Listed here are 6 crystals of the WC type with their volume per atom, formation energy and lattice parameter c. The values come from calculations with PBEsol, run in VASP 6.6.1. The mean atomic mass is not a calculated result. It follows from the chemical formula.

| crystal | volume per atom (Å³) | formation energy (eV/atom) | mean atomic mass (u) | c (Å) |
|---|---|---|---|---|
| TiO | 9.44 | -2.65 | 31.93 | 2.797 |
| FeNi | 10.74 | 0.02 | 57.27 | 4.057 |
| NiPt | 13.05 | -0.01 | 126.89 | 4.183 |
| IrMo | 14.56 | -0.22 | 144.09 | 4.430 |
| InAg | 19.91 | 0.00 | 111.34 | 4.557 |
| CdAu | 18.32 | -0.11 | 154.69 | 4.590 |

Crystals with a larger lattice parameter c tend to have a larger volume per atom as well. CdAu runs against this tendency: its lattice parameter c of 4.590 Å is larger than that of InAg (4.557 Å), yet its volume per atom, 18.32 Å³, is smaller than the 19.91 Å³ of InAg. Of the crystals listed, CdAu has the largest lattice parameter c, 4.590 Å, and TiO the smallest, 2.797 Å.